# Table of maximum gap near the Fermi level, maximum shift of a host atom and defect formation energy for a set of point defects in crystals that contain caesium

We ran PBEsol calculations in Quantum ESPRESSO for 7 point defects in crystals that contain caesium. The table gives the resulting maximum gap near the Fermi level, maximum shift of a host atom and defect formation energy for each of them.

```
crystal     crystal structure                                                                        defect  max. gap near the Fermi level (eV)  max. shift of a host atom (Å)  defect formation energy (eV)
CsCl                CsCl type                                             Cs interstitial, cell of 33 atoms                               3.982                            0.9                           3.8
CsRb3H4                 Pm-3m                                             Rb interstitial, cell of 33 atoms                               2.295                            0.7                           2.0
Cs2PbO3                  Cmcm                                     O vacancy (3-fold site), cell of 35 atoms                               1.450                            0.4                           1.2
CsSr2AsCl2              P-6m2                                           Sr-on-Cs antisite, cell of 24 atoms                               0.342                            0.4                           1.2
Cs2SbCl6             I4_1/amd                                    Cl vacancy (site 3 of 4), cell of 35 atoms                               2.169                            0.3                           1.0
CsRbH2                   Cmmm  Cs-on-Rb antisite, +1.2% biaxial strain in the (110) plane, cell of 32 atoms                               2.331                            0.1                          −0.1
CsKH2F4                  I422   K-on-Cs antisite, −1.5% biaxial strain in the (001) plane, cell of 32 atoms                               6.543                            0.2                          −0.2
```

There is a general tendency for a larger maximum shift of a host atom to come with a higher defect formation energy, with some exceptions. Compare the Cs-on-Rb antisite in CsRbH2 with the K-on-Cs antisite in CsKH2F4: the defect formation energy is higher for the Cs-on-Rb antisite in CsRbH2 (−0.1 eV against −0.2 eV), while the maximum shift of a host atom is smaller (0.1 Å against 0.2 Å).

At the top of the range, the defect formation energy of the Cs interstitial in CsCl is highest, at 3.8 eV. At the bottom sits the K-on-Cs antisite in CsKH2F4, with −0.2 eV. Splitting the table helps here: crystals that contain chlorine (3 of them) average 2.0 eV in defect formation energy, the remaining ones 0.7 eV.